This table covers 14 crystals that contain molybdenum. For each of them it gives the density of states near the Fermi level, Poisson's ratio and Fermi velocity. The values come from r2SCAN calculations run in the unnamed code.

| crystal | structure | DOS within 0.2 eV of the Fermi level (states/eV per atom) | Poisson's ratio | mean Fermi velocity (×10⁵ m/s) |
|---|---|---|---|---|
| TiAlWMo | F-43m | 0.98 | 0.3915 | 2.59 |
| TiNbRhMo | F-43m | 0.45 | 0.3095 | 3.58 |
| Cu2RuMo | P4/mmm | 0.71 | 0.3546 | 3.61 |
| Pd3Mo | I4/mmm | 0.71 | 0.3191 | 4.00 |
| TiNbMo2 | P2/m | 1.09 | 0.3681 | 4.03 |
| CoRuMo2 | P4/mmm | 0.89 | 0.3102 | 4.84 |
| TaMoN | P3m1 | 0.59 | 0.3556 | 5.80 |
| TaNbMo2 | Cmm2 | 0.66 | 0.3422 | 6.07 |
| TiMoC2 | P4/mmm | 0.40 | 0.2129 | 6.45 |
| MoB2 | P6/mmm | 0.48 | 0.2648 | 6.64 |
| AgMo3 | Cu3Au type | 0.55 | 0.3247 | 6.88 |
| TaWMo2 | Cmm2 | 0.41 | 0.3070 | 7.24 |
| TaMo2 | P-3m1 | 0.48 | 0.3231 | 7.36 |
| NbMo3 | P4/mmm | 0.49 | 0.3105 | 7.45 |

The table shows a tendency. A higher density of states near the Fermi level usually comes with a higher Poisson's ratio. CoRuMo2 and TaMoN go against this tendency. CoRuMo2 has the higher density of states near the Fermi level, 0.89 states/eV per atom against 0.59 states/eV per atom. Yet its Poisson's ratio is lower, 0.3102 against 0.3556. A further exception involves Pd3Mo and AgMo3. The density of states near the Fermi level is 0.71 states/eV per atom for Pd3Mo and 0.55 states/eV per atom for AgMo3. So Pd3Mo has the higher density of states near the Fermi level. Its Poisson's ratio of 0.3191 is nevertheless lower than the 0.3247 of AgMo3. No crystal in the table exceeds the Poisson's ratio of TiAlWMo, which is 0.3915. None falls below that of TiMoC2, which is 0.2129.